### Mean nearest-neighbour distance and effective hole mass of crystals that contain fluorine

For each of 12 crystals that contain fluorine the table gives mean nearest-neighbour distance and effective hole mass from r2SCAN+rVV10 calculations run in the unnamed code.

```
crystal     structure  mean nearest-neighbour distance (Å)  hole mass (mₑ)
CsF         rock salt                                 2.97             1.8
TlF         rock salt                                 2.76             0.5
InF         rock salt                                 2.72             0.2
CsLiCdF4       P4/mmm                                 2.33             1.4
SnPbF4         P4/nmm                                 2.27             2.2
Ba2GeSnF8        P4mm                                 2.27             2.9
GeSnPb2F8        P4mm                                 2.22             3.0
ZnPb2F6        I4/mmm                                 2.20             1.2
CsLiZnF4       P4/mmm                                 2.15             1.6
TiTl4SnF12      P-3m1                                 2.13             1.7
HfGaN2F         P-6m2                                 1.96             0.3
PTeH2C8F3         P-1                                 1.36             1.4
```

No consistent trend links effective hole mass and mean nearest-neighbour distance in these data. Of all entries, GeSnPb2F8 reaches the largest effective hole mass, 3.0 mₑ, while InF has the smallest effective hole mass, 0.2 mₑ.